Films with (010) faces: calculated surface energy, density of states near the Fermi level and band gap

Calculations with r2SCAN in VASP supply the surface energy, density of states near the Fermi level and band gap of 15 films with (010) faces, and the table collects the results.

| crystal | crystal structure | film | surface energy (J/m²) | DOS within 0.2 eV of the Fermi level (states/eV per atom) | band gap (eV) |
|---|---|---|---|---|---|
| TiMo(010) | Cmmm | 11.6 Å | 2.334 | 1.16 | 0.000 |
| WMo(010) | Cmme | 4.5 Å | 3.114 | 0.95 | 0.000 |
| TiAl2(010) | Pmmn | 5.6 Å | 1.654 | 0.88 | 0.000 |
| NbW(010) | Cmme | 9.1 Å | 2.837 | 0.79 | 0.000 |
| TiAl2CoNi2(010) | Amm2 | 8.1 Å | 1.974 | 0.72 | 0.000 |
| Nb4As3P(010) | Cm | 5.1 Å | 2.500 | 0.69 | 0.000 |
| NiCu2(010) | Immm | 14.1 Å | 2.055 | 0.67 | 0.000 |
| TiSi(010) | Cmmm | 12.4 Å | 1.189 | 0.63 | 0.000 |
| NiPdGe2(010) | P2_1/m | 3.5 Å | 1.147 | 0.63 | 0.000 |
| ScTi2N3(010) | Immm | 4.3 Å | 1.487 | 0.51 | 0.000 |
| Nb2AsP(010) | Imm2 | 15.3 Å | 2.618 | 0.40 | 0.000 |
| Ta5NbC3N3(010) | Amm2 | 9.1 Å | 3.366 | 0.39 | 0.000 |
| PdPtSi2(010) | P2_1/m | 5.3 Å | 1.506 | 0.39 | 0.000 |
| Lu2AlGaB8(010) | Amm2 | 9.2 Å | 2.826 | 0.33 | 0.000 |
| Pd5PtSi3(010) | Amm2 | 16.7 Å | 1.542 | 0.21 | 0.000 |

Comparing the density of states near the Fermi level with the surface energy across the table, we find no consistent pattern connecting them. The two ends of the table in surface energy are Ta5NbC3N3(010), with 3.366 J/m², and NiPdGe2(010), with 1.147 J/m², the former having the highest surface energy and the latter the lowest surface energy.